This table holds calculated effective electron mass, minimum direct gap and mean nearest-neighbour distance for 16 crystals that contain gallium, obtained with PBE+D3(BJ) in SIESTA.

```
crystal             electron mass (mₑ)  minimum direct gap (eV)  mean nearest-neighbour distance (Å)
Al2Ga2InSb5 (Imm2)                0.03                    0.362                               2.6927
Ga2TeSe (P-3m1)                   0.07                    0.368                               2.5300
Ga4TeSe2S (P3m1)                  0.10                    0.396                               2.4851
AlGa2P2N (Imm2)                   0.12                    0.469                               2.1754
Ga3InSe4 (P3m1)                   0.08                    0.475                               2.5280
Ga4In4As3P5 (Cm)                  0.05                    0.533                               2.4548
GaInSeS (P-6m2)                   0.12                    0.543                               2.5312
AlGa2As3 (R3)                     0.06                    0.685                               2.4681
GaBP2 (P-4m2)                     0.25                    0.740                               2.1129
GaCuCl4 (C2/m)                    0.64                    0.799                               2.4187
Ga2SeS (R3m)                      0.14                    1.093                               2.4295
Al2Ga2As3P (Cm)                   0.09                    1.099                               2.4204
GaIn3O6 (R3)                      0.15                    1.256                               2.0714
Ga2CS (P3m1)                      0.41                    1.324                               2.0810
GaN (wurtzite)                    0.16                    1.825                               1.9616
GaAgCl4 (C2/m)                    0.49                    2.030                               2.4545
```

- As a tendency, crystals with a larger mean nearest-neighbour distance showed a smaller minimum direct gap.
- This did not hold for GaAgCl4 and GaBP2. GaAgCl4 had a larger mean nearest-neighbour distance (2.4545 Å, against 2.1129 Å for GaBP2), and yet its minimum direct gap was larger: 2.030 eV against 0.740 eV.
- With almost equal mean nearest-neighbour distance (2.4681 Å for AlGa2As3, 2.4545 Å for GaAgCl4), the two differed clearly in minimum direct gap, at 0.685 eV and 2.030 eV.
- At the top of the range in mean nearest-neighbour distance stood Al2Ga2InSb5 with 2.6927 Å, and at the bottom GaN with 1.9616 Å.